Results for sheets that contain oxygen: ionisation energy, minimum direct gap and electron affinity

Each of the 6 sheets that contain oxygen in the table was calculated with PBE in CP2K, and the table gives the resulting ionisation energy, minimum direct gap and electron affinity. Structural relaxation was carried out in advance with rev-vdW-DF2, and the values were calculated for those structures.

```
crystal,form,ionisation energy (eV),minimum direct gap (eV),electron affinity (eV)
NiPtO4,2 layers,7.328,0.5,6.837
WO2F2,single layer,8.824,3.0,6.794
WBr2O2,2 layers,6.750,0.8,6.063
WO2,"turned 180°, O over W",6.308,1.7,5.084
SnPbO2,single layer,4.539,2.7,2.060
HfSnO3,single layer,5.465,4.0,1.804
```

There is a general tendency for a larger electron affinity to go with a smaller minimum direct gap. The tendency does not hold for WO2F2 and WO2. Although the electron affinity of WO2F2 is larger (6.794 eV compared with 5.084 eV), its minimum direct gap of 3.0 eV is larger than the 1.7 eV of WO2.